This table presents the maximum atomic spin moment and maximum gap near the Fermi level of 15 point defects in crystals that contain oxygen. The values were computed with r2SCANh using VASP. Before the calculations, the structures were relaxed with PBEsol.

| crystal | crystal structure | defect | max. spin moment of an atom (μB) | max. gap near the Fermi level (eV) |
|---|---|---|---|---|
| SiO2 | P3_121 | Si vacancy, cell of 26 atoms | 0.848 | 3.2 |
| ScNbGe2O8 | I-4 | Nb-on-Ge antisite (site 1 of 2), cell of 24 atoms | 0.445 | 3.2 |
| TaAgO3 | R-3c | Ti-doped, cell of 40 atoms | 0.076 | 2.6 |
| Li3CrO4 | Pmn2_1 | 12.5% F | 1.827 | 1.5 |
| ScAl3O6 | R3 | Al vacancy (site 3 of 3), cell of 39 atoms | 0.509 | 5.1 |
| Mg2SnO4 | spinel | V-doped, cell of 28 atoms | 0.933 | 2.9 |
| V2NiTe2O10 | P-1 | O vacancy (next to 1 Ni and 2 Te), cell of 29 atoms | 1.687 | 1.4 |
| ScGa2InO6 | P-3m1 | Cd-doped, cell of 30 atoms | 0.314 | 2.5 |
| Mg2TiO4 | Imma | Mg-on-Ti antisite, cell of 28 atoms | 0.338 | 2.9 |
| MgZnO2 | R-3m | N-doped, cell of 28 atoms | 0.394 | 3.0 |
| Si2SnO6 | C2 | P-doped, cell of 36 atoms | 0.408 | 2.7 |
| Li2TiO3 | Immm | Ti vacancy, cell of 29 atoms | 0.501 | 3.0 |
| Y2TeO6 | R-3 | H interstitial, cell of 37 atoms | 0.219 | 2.3 |
| YNbO4 | P2/c | H interstitial, cell of 25 atoms | 0.666 | 3.7 |
| Ba3Ta2NiO9 | P-3m1 | O vacancy (next to 2 Ta), cell of 29 atoms | 1.705 | 2.6 |

Knowing the maximum gap near the Fermi level of a crystal in the table gives little indication of its maximum atomic spin moment. The 3 crystals that contain scandium have a mean maximum gap near the Fermi level of 3.6 eV, compared with 2.6 eV for the others.